We report here the ionisation energy, electron affinity and minimum direct gap of 6 sheets that contain sulfur, as calculated at the optB88-vdW level in SIESTA. The geometries were taken from earlier relaxations performed with r2SCAN+D3(BJ).

| crystal | form | ionisation energy (eV) | electron affinity (eV) | minimum direct gap (eV) |
|---|---|---|---|---|
| Mo2SeS3 | 2 layers | 5.202 | 4.18 | 1.57 |
| WMoSe3S | 2 layers | 5.544 | 4.29 | 1.48 |
| Nb2SeS3Br4 | 2 layers | 5.677 | 4.37 | 1.34 |
| WMoS4 | single layer | 6.085 | 4.39 | 1.76 |
| HfSeS | single layer | 6.138 | 5.22 | 0.97 |
| PtSn2S6 | single layer | 6.412 | 4.93 | 1.94 |

Broadly speaking, the ionisation energy follows the electron affinity: where one is larger, the other is usually higher. This tendency is not without exceptions. HfSeS has a larger electron affinity than PtSn2S6 (5.22 eV against 4.93 eV), yet its ionisation energy is lower (6.138 eV against 6.412 eV).